### Results for crystals that contain tellurium: shear modulus and longitudinal speed of sound

The table lists the shear modulus and longitudinal speed of sound of 14 crystals that contain tellurium, calculated with r2SCAN+rVV10 in the unnamed plane-wave code.

| crystal | shear modulus (GPa) | longitudinal speed of sound (km/s) |
|---|---|---|
| Cd2TeSe (P3m1) | 13 | 3.378 |
| Ga2Te2S (Cc) | 16 | 3.259 |
| Sn3TeSeS (P3m1) | 18 | 3.236 |
| Zn3Hg3TeSe3S2 (P31m) | 19 | 3.551 |
| Ge7SnTe4 (Cm) | 20 | 3.387 |
| TaCu3Te4 (P-43m) | 25 | 3.167 |
| PbTe (rock salt) | 27 | 3.160 |
| SnPb3Te4 (Pm-3m) | 28 | 3.274 |
| GeTe (R3m) | 29 | 3.505 |
| SnPbTe2 (P4/mmm) | 29 | 3.404 |
| Sn3PbTe4 (Pm-3m) | 30 | 3.551 |
| SnTe (rock salt) | 32 | 3.713 |
| VTe2 (Pa-3) | 45 | 4.284 |
| Sr2CuTeO6 (I4/m) | 58 | 5.899 |

Sr2CuTeO6 has the highest longitudinal speed of sound in the table, at 5.899 km/s, and PbTe the lowest, at 3.160 km/s. Crystals with a higher longitudinal speed of sound mostly have a higher shear modulus as well. The tendency does not hold between Cd2TeSe and PbTe: the longitudinal speed of sound is 3.378 km/s for Cd2TeSe and 3.160 km/s for PbTe, but the shear modulus is 13 GPa for Cd2TeSe and 27 GPa for PbTe, so Cd2TeSe has the lower shear modulus. Zn3Hg3TeSe3S2 and SnPb3Te4 also depart from the tendency: Zn3Hg3TeSe3S2 has the higher longitudinal speed of sound (3.551 km/s against 3.274 km/s), yet its shear modulus is lower (19 GPa against 28 GPa).